We look at 11 germanium-doped crystals in this table. The change in volume per atom and substitution energy were calculated with LDA, using the unnamed plane-wave code.

| crystal | crystal structure | defect | change in volume (%) | substitution energy (eV) |
|---|---|---|---|---|
| YIr2Si2 | I4/mmm | Ge-doped, cell of 25 atoms | 0.65 | 0.8 |
| InGaZnO4 | R3m | Ge-doped, cell of 28 atoms | 1.20 | 1.7 |
| SiC | wurtzite | Ge-doped, cell of 36 atoms | 4.48 | 4.1 |
| GaInSbAs | R3m | Ge-doped, cell of 28 atoms | 0.85 | 0.9 |
| InPS4 | I-4 | Ge-doped, cell of 30 atoms | 0.32 | 1.2 |
| Sc3InN4 | Cmmm | Ge-doped, cell of 32 atoms | 5.09 | 6.6 |
| Al4CuPt | R-3m | Ge-doped, cell of 24 atoms | 0.05 | 0.5 |
| Ti2Ga | P6_3/mmc | Ge-doped, cell of 36 atoms | -0.19 | -0.7 |
| Cd2SnO4 | Pbam | Ge-doped, cell of 28 atoms | -2.28 | 0.1 |
| Al3GaO6 | R3 | Ge-doped, cell of 40 atoms | 1.15 | 3.0 |
| Sc2InN3 | P-3m1 | Ge-doped, +3% biaxial strain in the (0001) plane, cell of 24 atoms | -0.58 | 1.3 |

Crystals with a larger change in volume per atom tend to have a higher substitution energy as well. The tendency does not always hold. For Ge-doped YIr2Si2 the change in volume per atom is 0.65 %, for Ge-doped Sc2InN3 it is -0.58 %. The substitution energy of Ge-doped YIr2Si2 is 0.8 eV, which is lower than the 1.3 eV of Ge-doped Sc2InN3. Of all crystals here, Ge-doped Sc3InN4 has the largest change in volume per atom: 5.09 %. Ge-doped Cd2SnO4 has the smallest change in volume per atom: -2.28 %. All defects here are neutral, and their energies refer to atoms exchanged with the pure elements.